**Maximum shift of a host atom, defect formation energy and density of states near the Fermi level in point defects in crystals that contain silicon, calculated values**

Values of maximum shift of a host atom, defect formation energy and density of states near the Fermi level for 8 point defects in crystals that contain silicon. They were calculated in CP2K 2026.2 with PBE.

| crystal | crystal structure | defect | max. shift of a host atom (Å) | defect formation energy (eV) | DOS within 0.4 eV of the Fermi level (states/eV per atom) |
|---|---|---|---|---|---|
| NiPtSi | half-Heusler | Ni-on-Si antisite, cell of 24 atoms | 0.04 | 2.322 | 0.54 |
| Si3Ge2Sn2C3 | P3m1 | Si-on-Ge antisite (3-fold site), cell of 30 atoms | 0.04 | -0.193 | 0.07 |
| SiGe2Sn | R3m | Ge-on-Si antisite (site 2 of 2), cell of 32 atoms | 0.04 | -0.170 | 0.08 |
| Ni3Si | P4/mmm | Ni vacancy (site 2 of 2), +2% biaxial strain in the (001) plane, cell of 31 atoms | 0.05 | 1.003 | 0.60 |
| WSiGe | I4mm | W-on-Ge antisite, cell of 27 atoms | 0.08 | 2.289 | 0.33 |
| Si5Ge2C3 | R3m | Ge-on-Si antisite (site 1 of 5), cell of 30 atoms | 0.15 | 0.729 | 0.23 |
| NiSi | P2_13 | Ni vacancy, cell of 31 atoms | 0.15 | 1.037 | 0.40 |
| Si4GeC | P3m1 | Si-on-C antisite, cell of 24 atoms | 0.32 | -1.818 | 0.10 |

In this table, maximum shift of a host atom and defect formation energy show no clear relation. Mean maximum shift of a host atom: 0.17 Å for the 3 crystals that contain carbon, 0.07 Å for the rest.

The energies listed assume neutral defects and the pure elements as the source and sink of atoms.